# Films with (100) faces: surface energy and mean nearest-neighbour distance

We report surface energy and mean nearest-neighbour distance of 12 films with (100) faces, all computed with MEAM using LAMMPS 22 Jul 2025.

| crystal | crystal structure | film | surface energy (J/m²) | mean nearest-neighbour distance (Å) |
|---|---|---|---|---|
| CoNi6(100) | C2/m | 9.9 Å | 1.89 | 2.4460 |
| Al2CoNi(100) | Pmma | 8.1 Å | 1.58 | 2.4468 |
| CoNi2(100) | C2/m | 18.0 Å | 1.70 | 2.4758 |
| MnFeNi2(100) | I-4m2 | 5.3 Å | 2.04 | 2.4856 |
| Ni5Pt(100) | C2/m | 12.2 Å | 1.50 | 2.4874 |
| NiCu(100) | C2/m | 16.2 Å | 1.33 | 2.4934 |
| Al2Pt(100) | I4/mcm | 12.2 Å | 0.55 | 2.5074 |
| Cu2Pt(100) | I4/mmm | 6.9 Å | 1.77 | 2.5149 |
| Ni3Pt2(100) | C2/m | 7.5 Å | 2.02 | 2.5432 |
| Al2Ni(100) | Immm | 6.2 Å | 1.56 | 2.5620 |
| Al5Ni(100) | C2/m | 13.3 Å | 0.60 | 2.6225 |
| ZrAg(100) | P4/nmm | 5.2 Å | 1.98 | 2.8796 |

Here the mean nearest-neighbour distance does not follow the surface energy in any evident way. Among these crystals, ZrAg(100) shows the largest mean nearest-neighbour distance and CoNi6(100) the smallest, with 2.8796 Å and 2.4460 Å.